### Computed volume per atom and density for crystals of space group P6_3/mmc

For this table we took 17 crystals of space group P6_3/mmc and ran PBE calculations in VASP 6.6.1 to get their volume per atom and density. Unlike the other columns, the mean atomic mass needed no calculation, since the formula fixed it.

```
crystal   volume per atom (Å³)  density (g/cm³)  mean atomic mass (u)
Si3Te                    19.32             4.55                 52.96
Zn3F                     15.87             5.63                 53.78
RbH2                     37.13             1.30                 29.16
Lu                       29.02            10.01                174.97
As3O2                    15.94             5.35                 51.35
Nb3C                     14.73             8.19                 72.68
SiTe3                    28.83             5.92                102.72
Al3C                     14.26             2.71                 23.24
Li3B                     11.86             1.11                  7.91
Ta3Ag                    18.11            14.92                162.68
SrAl2Te3                 29.17             4.97                 87.40
AlC                      12.25             2.64                 19.50
ZnCu                     13.76             7.78                 64.46
Ca3Ta                    31.08             4.02                 75.30
Sr3Ta                    37.54             4.91                110.95
Ga3W                     15.81            10.32                 98.25
CaBeSe                   19.48             3.64                 42.69
```

- There was a rough trend: a higher density tended to come with a higher mean atomic mass.
- An exception we marked was Nb3C. Its density of 8.19 g/cm³ was higher than the 4.91 g/cm³ of Sr3Ta, but its mean atomic mass of 72.68 u came out lower than the 110.95 u of Sr3Ta.
- We found that Sr3Ta was less dense than Nb3C even though its atoms were heavier. The reason was that they took up more room: 37.54 Å³ per atom against 14.73 Å³.
- We saw the same thing again with As3O2 and Ca3Ta. Of the two, As3O2 had the higher density (5.35 g/cm³ versus 4.02 g/cm³), and still it had the lower mean atomic mass, 51.35 u versus 75.30 u.
- We saw that Ca3Ta was less dense than As3O2 despite its heavier atoms. They simply took up more room, at 31.08 Å³ per atom versus 15.94 Å³.